# Computed transverse speed of sound and minimum optical phonon frequency for a set of crystals that contain aluminium

Below we give the transverse speed of sound and minimum optical phonon frequency for 15 crystals that contain aluminium, as calculated with PBEsol in the unnamed plane-wave code. We obtain the mean atomic mass from the chemical formula, not from the calculations.

| crystal | structure | transverse speed of sound (km/s) | mean atomic mass (u) | min. optical phonon at Γ (cm⁻¹) |
|---|---|---|---|---|
| ScAl3O6 | R-3 | 5.6 | 22 | 177.3 |
| TiAlCoRh | P4mm | 3.1 | 59 | 163.0 |
| Al2CoRh | C2/m | 3.2 | 54 | 149.4 |
| TaAlCoNi | P4mm | 3.0 | 81 | 141.4 |
| TaAlNiIr | P4mm | 2.8 | 115 | 128.0 |
| Al7Ru | Cmmm | 3.2 | 36 | 119.8 |
| AlIn3N4 | P-43m | 3.2 | 53 | 118.7 |
| TiAl5Ru6 | Cmmm | 3.7 | 66 | 113.9 |
| TaAl2Ru3 | P4/mmm | 3.4 | 90 | 92.1 |
| Ta2AlRu3 | P4/mmm | 2.6 | 115 | 87.2 |
| AlGa2Sb2As | C222_1 | 2.6 | 81 | 54.3 |
| ZnAl4As4Se | R3m | 3.0 | 55 | 44.9 |
| Zn2AlAuTe4 | I-42m | 1.9 | 108 | 34.9 |
| Al4GaSb5 | R3m | 2.6 | 79 | 34.1 |
| AlInTe2 | I4/mcm | 1.8 | 99 | -34.5 |

The minimum optical phonon frequency and the transverse speed of sound follow a common trend: where the minimum optical phonon frequency is higher, the transverse speed of sound is usually higher too. TiAlCoRh and TiAl5Ru6 illustrate a departure: the minimum optical phonon frequency is 163.0 cm⁻¹ for TiAlCoRh and 113.9 cm⁻¹ for TiAl5Ru6, but the transverse speed of sound of TiAlCoRh (3.1 km/s) is lower than that of TiAl5Ru6 (3.7 km/s). TaAlCoNi and TaAl2Ru3 form another exception. TaAlCoNi has the higher minimum optical phonon frequency (141.4 cm⁻¹ versus 92.1 cm⁻¹), yet its transverse speed of sound is lower (3.0 km/s versus 3.4 km/s). Where the table gives a negative phonon frequency, the frequency is imaginary, and the structure is not stable in this form.